### Densities of crystals of two elements

For 14 crystals of two elements, we calculated the densities using PBE as implemented in the unnamed code, and the results are collected here. The mean atomic mass comes from the formula alone and needs no calculation.

```
crystal            mean atomic mass (u)  density (g/cm³)
B2P5 (P-3m1)                         25             2.74
Si2C (P-62m)                         23             3.44
Si2Ge (R3m)                          43             3.51
MnSi4 (P6/mmm)                       33             3.75
SrY3 (Cu3Au type)                    89             4.09
CsIn (CsCl type)                    124             4.18
ZnBr (rock salt)                     73             4.83
CuSn3 (P6/mmm)                      105             5.96
NbC2 (P4/nmm)                        39             6.69
Ru3B2 (P4/mmm)                       65             8.11
BaW (P3_221)                        161             9.98
WGe (P4/nmm)                        128            12.54
CuOs (C2)                           127            15.76
PdRe (WC type)                      146            16.35
```

As a general tendency, the density is higher in crystals whose mean atomic mass is higher. For SrY3 and NbC2 the pattern is reversed: SrY3 leads in mean atomic mass (89 u against 39 u), yet its density is lower (4.09 g/cm³ against 6.69 g/cm³). The lower density of SrY3 compared with NbC2 follows from its volume per atom of 35.94 Å³ against 9.68 Å³, which outweighs its heavier atoms. PdRe shows the highest density in the table, at 16.35 g/cm³, while B2P5 shows the lowest, at 2.74 g/cm³. On average, the density is 3.57 g/cm³ for the 3 crystals that contain silicon and 8.29 g/cm³ for the others.